Point defects in crystals that contain antimony: calculated distance to the site's neighbours and change in volume per atom

All entries in the table below, the distance to the site's neighbours and change in volume per atom of 8 point defects in crystals that contain antimony, are results of calculations with SevenNet-l3i5 performed in SevenNet.

| crystal | crystal structure | defect | mean distance to neighbours (Å) | change in volume (%) |
|---|---|---|---|---|
| Al3Ga2SbAs4 | R3m | Zn-doped, cell of 30 atoms | 2.545 | -0.254 |
| GaAlSb2 | P-4m2 | 25% Cd | 2.806 | 2.650 |
| AuSb2 | Pa-3 | Ag-doped, cell of 24 atoms | 2.854 | 0.177 |
| InSb | zinc blende | Ca-doped, cell of 32 atoms | 3.003 | 0.953 |
| Ga5Sb3As2 | R3m | 6.67% Ge | 2.635 | 0.497 |
| Pa3Sb4 | I-43d | 8.33% Zr | 3.105 | -1.153 |
| SrPtSb | P-6m2 | 12.5% Sn, +0.75% biaxial strain in the (0001) plane | 2.605 | -0.116 |
| Al2GaInSb2As2 | Pm | 25% S, +1.2% biaxial strain in the (001) plane | 2.666 | -0.603 |

In this table, the change in volume per atom and the distance to the site's neighbours show no clear relation to each other. The change in volume per atom spans a range from -1.153 % for Pa3Sb4 with 8.33% Zr to 2.650 % for GaAlSb2 with 25% Cd.